**Volume per atom and formation energy in a set of crystals of space group R3m**

What follows is a table of volume per atom and formation energy for 9 crystals of space group R3m, computed with WC in SIESTA.

```
crystal     volume per atom (Å³)  formation energy (eV/atom)
Ga5Sb4As                  27.961                      -0.143
In2SbAs                   31.965                      -0.113
Zr2Nb2RuN5                10.909                      -1.392
AlIn3Sb4                  33.730                      -0.071
Cd2Hg5S7                  25.740                      -0.376
SiGe9                     23.132                       0.007
GaCuSeO                   16.370                      -0.610
RbIO3                     17.908                      -0.936
Ga3InSb4                  30.638                      -0.096
```

Mostly, the crystals with a larger volume per atom also show a higher formation energy. Compare In2SbAs with SiGe9: In2SbAs has the larger volume per atom, 31.965 Å³ against 23.132 Å³, while its formation energy of -0.113 eV/atom is lower than the 0.007 eV/atom of SiGe9.